Calculations with PBE in CP2K 2026.2 supplied the distance to the site's neighbours and change in volume per atom shown here for 19 point defects in crystals that contain germanium.

```
crystal    crystal structure                                            defect  mean distance to neighbours (Å)  change in volume (%)
GeSn                wurtzite                         C-doped, cell of 48 atoms                             2.32                 −2.39
Ge                  P6_3/mmc                                           12.5% P                             2.43                 −1.28
SiGe15                    Pm                                           6.67% P                             2.46                 −0.40
Ge5Sn3                  P3m1                                              5% P                             2.54                 −0.15
Si5GeSn4                 R3m                                           6.67% P                             2.57                  0.09
SiGe2Sn                 P3m1  5.56% As, +2% biaxial strain in the (0001) plane                             2.64                  0.18
HfTiGe2                 Amm2                                            25% Zr                             3.02                  0.18
Si7Ge                  P-43m                        Al-doped, cell of 64 atoms                             2.43                  0.20
Si2GeC                  P3m1                                           11.1% N                             2.09                  0.48
SiGe3                  P-4m2                         P-doped, cell of 32 atoms                             2.46                  0.62
CoGe                   P2_13                                          6.25% Cu                             2.69                  0.87
Ge4Sn                   Imm2                                          6.25% As                             2.56                  1.38
SiGe2                   P3m1                                            25% Ga                             2.49                  1.59
Zr2Ge2PCl               P4mm                        Sn-doped, cell of 24 atoms                             2.84                  1.96
SiGe5                  I-4m2                        As-doped, cell of 30 atoms                             2.56                  1.98
Ti4Co7Ge6              Im-3m                        Pt-doped, cell of 34 atoms                             2.50                  2.06
HfGeSn2O8               Imm2                                            25% Bi                             2.22                  3.22
GeO2                P4_2/mnm                        In-doped, cell of 24 atoms                             2.11                  5.36
GeS                      R3m  6.25% Sb, −3% biaxial strain in the (0001) plane                             2.74                  7.29
```

Among all entries, HfTiGe2 with 25% Zr shows the largest distance to the site's neighbours (3.02 Å) and Si2GeC with 11.1% N the smallest (2.09 Å). Here, change in volume per atom and distance to the site's neighbours show no consistent connection.